### Fermi velocity and minimum optical phonon frequency of crystals of two elements

VASP was used with SOGGA for all entries. The table holds Fermi velocity and minimum optical phonon frequency. It covers 8 crystals of two elements.

| crystal | mean Fermi velocity (×10⁵ m/s) | min. optical phonon at Γ (cm⁻¹) |
|---|---|---|
| Ta3W (Fm-3m) | 6.45 | 151.71 |
| PdSn (NiAs type) | 8.84 | 115.65 |
| PtSn (NiAs type) | 10.49 | 80.65 |
| Cd2Pt (antifluorite) | 10.35 | 129.80 |
| CoSn (NiAs type) | 3.20 | 152.83 |
| TaNb3 (Fm-3m) | 5.42 | 147.29 |
| CoNi3 (Cu3Au type) | 2.21 | 219.36 |
| PtPb2 (fluorite) | 8.78 | 98.36 |

Among these crystals, CoNi3 has the highest minimum optical phonon frequency. PtSn has the lowest one. The minimum optical phonon frequency and the Fermi velocity tend to move in opposite directions. A higher minimum optical phonon frequency usually comes with a lower Fermi velocity. Cd2Pt and PtPb2 break this trend. Cd2Pt has the higher minimum optical phonon frequency of the two, 129.80 cm⁻¹ against 98.36 cm⁻¹. Yet its Fermi velocity is higher: 10.35 ×10⁵ m/s against 8.78 ×10⁵ m/s. Split the table into two groups. The 3 crystals that contain platinum have a mean minimum optical phonon frequency of 102.94 cm⁻¹. The rest average 157.37 cm⁻¹.